The table below lists the density of states near the Fermi level and surface energy of 16 films that contain titanium, all calculated with PBEsol in Quantum ESPRESSO 7.5.

```
crystal          crystal structure    film  DOS within 0.2 eV of the Fermi level (states/eV per atom)  surface energy (J/m²)
Ti2HgSn(110)                  Pmmm   7.3 Å                                                       1.33                    1.3
Ti2O(10-10)              CdI2 type  12.8 Å                                                       1.03                    2.9
TiTa2Si6(001)                 C222   6.6 Å                                                       0.95                    2.6
TiAl(001)                     C2/m   8.6 Å                                                       0.93                    2.3
TiGeSb(100)                 P4/nmm   5.5 Å                                                       0.91                    1.5
HfTiSi2(100)                Pmn2_1   3.7 Å                                                       0.72                    2.2
TiSi(001)                     Pnma  14.9 Å                                                       0.69                    2.7
TiAl2Ni3(11-20)              P-3m1   6.1 Å                                                       0.63                    1.9
HfTiN2(11-20)                P-6m2   8.9 Å                                                       0.56                    2.2
TiTaC2(11-20)                 R-3m   4.6 Å                                                       0.50                    4.0
HfTiCN(11-20)                 R-3m   4.7 Å                                                       0.49                    3.6
Ti5VN6(100)                   C2/m  12.6 Å                                                       0.45                    1.3
Ti3NbCN3(010)                   Cm   6.0 Å                                                       0.44                    3.1
Zr2Ti3N5(001)                 C2/m   9.8 Å                                                       0.43                    2.2
ZrTiN2(110)                 P4/mmm  11.0 Å                                                       0.42                    1.5
TiTa2C3(100)                  C2/m  19.8 Å                                                       0.33                    1.9
```

The density of states near the Fermi level is highest for Ti2HgSn(110) (1.33 states/eV per atom) and lowest for TiTa2C3(100) (0.33 states/eV per atom). Setting the density of states near the Fermi level against the surface energy, we find no consistent pattern in these crystals.